Calculated effective hole mass and lattice parameter a for crystals of space group R3m that contain tellurium

I ran optB88-vdW calculations in CP2K 2026.2 for 8 crystals of space group R3m that contain tellurium. The table gives their effective hole mass and lattice parameter a.

| crystal | hole mass (mₑ) | a (Å) |
|---|---|---|
| MoTe2 | 1.322 | 3.6242 |
| Sc2TeSe2 | 0.434 | 3.9439 |
| GeSb2Te2S2 | 0.288 | 4.1559 |
| Ge4PbTe2Se3 | 0.342 | 4.1945 |
| BiSbTeSe2 | 0.173 | 4.2840 |
| GeBiSbTe4 | 0.214 | 4.3912 |
| GeBi2Te4 | 0.292 | 4.4333 |
| SnBiSbTe4 | 0.106 | 4.4884 |

The largest lattice parameter a belongs to SnBiSbTe4, with 4.4884 Å. The smallest belongs to MoTe2, with 3.6242 Å. Crystals with a larger lattice parameter a mostly have a smaller effective hole mass. It is a tendency, not a strict rule. Against this, GeBi2Te4 has a larger lattice parameter a than BiSbTeSe2 (4.4333 Å against 4.2840 Å). Its effective hole mass, 0.292 mₑ, is larger than that of BiSbTeSe2, 0.173 mₑ.